## Tabulated band gaps of crystals of space group P4/mmm

The table below lists the band gaps of 7 crystals of space group P4/mmm, as calculated with optB88-vdW in CP2K. Structural relaxation was carried out in advance with r2SCAN, not with the method used for the values reported here. The mean atomic mass listed in the table is obtained from the formula and not from the calculations.

| crystal | band gap (eV) | mean atomic mass (u) |
|---|---|---|
| Rb2SnPbF6 | 2.16 | 61 |
| K2SnPbF6 | 2.10 | 52 |
| Cs2SnPbF6 | 2.06 | 71 |
| BaSr2Ti3O9 | 1.78 | 40 |
| In2Ir | 0.00 | 141 |
| La2GaIn | 0.00 | 116 |
| InCuPt2 | 0.00 | 142 |

Where only one element changes, moving down a group of the periodic table, the band gap does not change in one direction throughout: K2SnPbF6 2.10 eV, Rb2SnPbF6 2.16 eV, Cs2SnPbF6 2.06 eV. The mean atomic mass tends to decrease as the band gap increases. Crystals whose band gap is larger mostly show a lower mean atomic mass. One exception is Rb2SnPbF6, compared with BaSr2Ti3O9. Although the band gap of Rb2SnPbF6 is larger (2.16 eV against 1.78 eV), its mean atomic mass (61 u) is higher than that of BaSr2Ti3O9 (40 u). A mean band gap of 0.00 eV is obtained for the 3 crystals that contain indium, against 2.02 eV for all others.